**Calculated formation energy, mean nearest-neighbour distance and minimum direct gap for crystals that contain magnesium**

For 8 crystals that contain magnesium, the formation energy, mean nearest-neighbour distance and minimum direct gap were calculated with r2SCAN+D3(BJ), using VASP. The results are given in the following table.

<table>
<tr><th>crystal</th><th>formation energy (eV/atom)</th><th>mean nearest-neighbour distance (Å)</th><th>minimum direct gap (eV)</th></tr>
<tr><td>MgGeO3 (Pnma)</td><td>-2.364</td><td>1.915</td><td>3.991</td></tr>
<tr><td>MgSnO2 (P2_1/m)</td><td>-2.040</td><td>2.022</td><td>2.639</td></tr>
<tr><td>MgSe2 (Pa-3)</td><td>-1.017</td><td>2.482</td><td>2.144</td></tr>
<tr><td>MgS (rock salt)</td><td>-1.769</td><td>2.580</td><td>4.831</td></tr>
<tr><td>MgSe (rock salt)</td><td>-1.493</td><td>2.713</td><td>3.599</td></tr>
<tr><td>MgGeN2 (P3m1)</td><td>-0.595</td><td>1.876</td><td>0.633</td></tr>
<tr><td>MgTe (rock salt)</td><td>-0.998</td><td>2.950</td><td>2.905</td></tr>
<tr><td>MgO (rock salt)</td><td>-3.112</td><td>2.087</td><td>5.885</td></tr>
</table>

The minimum direct gap ranges from 0.633 eV for MgGeN2 to 5.885 eV for MgO. As a tendency, the crystals whose formation energy is higher show a smaller minimum direct gap.

Against the tendency, MgSe shows a higher formation energy than MgSnO2 (-1.493 eV/atom against -2.040 eV/atom) together with a larger minimum direct gap (3.599 eV against 2.639 eV). Along MgO 5.885 eV, MgS 4.831 eV, MgSe 3.599 eV, MgTe 2.905 eV, where a single element moves down its group, the minimum direct gap decreases from each member to the next.